We calculate the minimum direct gap, density and volume per atom of 9 crystals that contain sulfur with PBEsol+U in VASP 6.6.1, and the table below gives the results.

| crystal | minimum direct gap (eV) | density (g/cm³) | volume per atom (Å³) |
|---|---|---|---|
| ZnAg2SiSe2S2 (C2) | 0.9 | 5.1 | 21.5 |
| CaSO4 (F-43m) | 5.2 | 1.5 | 25.2 |
| MgPbS2 (P3m1) | 1.5 | 4.4 | 27.7 |
| Be4CdSe4S (Imm2) | 2.2 | 4.5 | 18.3 |
| ZnCu2SiSe2S2 (C2) | 1.2 | 4.9 | 18.9 |
| Mg2SeS (P3m1) | 2.5 | 2.7 | 24.3 |
| HgPbS2 (P3m1) | 0.8 | 6.6 | 29.6 |
| ZnAu2SiSe2S2 (C2) | 0.9 | 6.9 | 21.4 |
| ZnCd3Se2S2 (P3m1) | 0.8 | 5.2 | 24.9 |

Be4CdSe4S gives the smallest volume per atom we find in this table, 18.3 Å³, while HgPbS2 gives the largest volume per atom, 29.6 Å³. For these crystals, the minimum direct gap tells us little about the volume per atom: the two show no clear relation.

The volume per atom goes up at some steps and down at others in the series ZnCu2SiSe2S2 18.9 Å³, ZnAg2SiSe2S2 21.5 Å³, ZnAu2SiSe2S2 21.4 Å³. We split the table into the 6 crystals that contain selenium and the others. The mean volume per atom is 21.6 Å³ for the first group and 27.5 Å³ for the second.